So what's in the table: 15 point defects in crystals that contain silicon, with defect formation energy and density of states near the Fermi level for each, worked out using PBEsol in CP2K.

| crystal | crystal structure | defect | defect formation energy (eV) | DOS within 0.4 eV of the Fermi level (states/eV per atom) |
|---|---|---|---|---|
| TiTaSi4 | Amm2 | Ti-on-Ta antisite, cell of 30 atoms | -1.0 | 0.381 |
| Si2Ge3C | P3m1 | Si-on-Ge antisite (next to 1 C), cell of 54 atoms | -0.5 | 0.132 |
| TiCoNiSi6 | P3m1 | Co-on-Ni antisite, cell of 36 atoms | -0.2 | 0.289 |
| CoIrSiGe | P2_1 | Ir-on-Co antisite, cell of 32 atoms | 0.3 | 0.398 |
| Si2GeC | P-4m2 | Ge-on-Si antisite (next to 2 C), cell of 32 atoms | 0.5 | 0.129 |
| TiSiGeC | P3m1 | Ge interstitial, cell of 37 atoms | 1.3 | 0.214 |
| Ti2SiGe | Pm | Ti vacancy (site 6 of 8), cell of 31 atoms | 1.7 | 0.612 |
| NbW2Si6 | C222 | Si vacancy (next to 3 Nb, 5 Si and 2 W), cell of 35 atoms | 1.9 | 0.330 |
| Co2NiSi6 | P-3m1 | Co vacancy, cell of 35 atoms | 2.5 | 0.233 |
| Ti3Co3SiGe2 | P-6 | Ge vacancy (next to 6 Co and 3 Ti), cell of 26 atoms | 2.6 | 0.808 |
| Si14GeC | P3m1 | Si vacancy (site 2 of 14), cell of 47 atoms | 2.7 | 0.131 |
| HfTiSi4 | F222 | Si vacancy (10-fold site), cell of 35 atoms | 2.7 | 0.409 |
| WMoSi4 | Cmmm | Mo vacancy, cell of 35 atoms | 3.7 | 0.124 |
| Ni3Pd2PtSi3 | Amm2 | Pt-on-Si antisite (next to 6 Ni, 2 Pd and 1 Pt), cell of 36 atoms | 4.2 | 0.396 |
| ZrSi | Cmcm | Zr interstitial, cell of 25 atoms | 9.3 | 0.440 |

The highest defect formation energy in the table belongs to the Zr interstitial in ZrSi, at 9.3 eV, and the lowest to the Ti-on-Ta antisite in TiTaSi4, at -1.0 eV. If you try to line up defect formation energy against density of states near the Fermi level here, no pattern really shows up. A note on the defects: they are neutral, and the energies assume atoms are exchanged with the pure elements.